## Calculated ionisation energy, minimum direct gap and electron affinity for a set of sheets that contain tin

Tabulated are calculated ionisation energy, minimum direct gap and electron affinity (LDA, PySCF) for 6 sheets that contain tin. The underlying crystal structures were obtained by relaxation with rVV10.

```
crystal            form  ionisation energy (eV)  minimum direct gap (eV)  electron affinity (eV)
GeSnI2Br2      3 layers                     6.4                    1.759                     4.8
GeSnBi4S8      2 layers                     6.4                    0.595                     5.8
PtSnSe4        2 layers                     5.5                    0.950                     4.9
SnBiSbTe4  single layer                     5.3                    0.831                     4.6
SnS            3 layers                     4.9                    1.321                     3.8
SnSb2Te4   single layer                     4.4                    0.824                     3.8
```

The minimum direct gap appears unrelated to the electron affinity within this set. The minimum direct gap is largest for GeSnI2Br2, at 1.759 eV, and smallest for GeSnBi4S8, at 0.595 eV.